For 8 crystals of space group I4/mmm, the table gives the formation energy, elastic constant C12, linear thermal expansion coefficient at 300 K and density. These values come from calculations with PET-OMAD-S, carried out in UPET.

| crystal | formation energy (eV/atom) | C12 (GPa) | linear thermal expansion at 300 K (×10⁻⁶/K) | density (g/cm³) |
|---|---|---|---|---|
| CuAuSn | -0.1247 | 79.9 | 20 | 11.88 |
| BePd2 | -0.5253 | 102.4 | 12 | 10.12 |
| Zr2HfC3 | -0.9574 | 175.6 | 4 | 8.74 |
| HfTi2CN2 | -1.5991 | 182.3 | 7 | 8.40 |
| LaRu2P2 | -1.0818 | 114.6 | 13 | 7.84 |
| BaPd2P2 | -0.7987 | 80.2 | 17 | 7.45 |
| TiGa3 | -0.4308 | 95.0 | 14 | 7.01 |
| SrCd2Si2 | -0.2719 | 33.4 | 23 | 5.64 |

As a rule, though not a strict one, the crystals with a larger linear thermal expansion coefficient at 300 K are those with a lower elastic constant C12. HfTi2CN2 does not fit this tendency: its linear thermal expansion coefficient at 300 K is larger than that of Zr2HfC3 (7 ×10⁻⁶/K against 4 ×10⁻⁶/K), yet its elastic constant C12 is higher (182.3 GPa against 175.6 GPa). No crystal in the table exceeds SrCd2Si2 in linear thermal expansion coefficient at 300 K, which reaches 23 ×10⁻⁶/K there, and none falls below Zr2HfC3, at 4 ×10⁻⁶/K.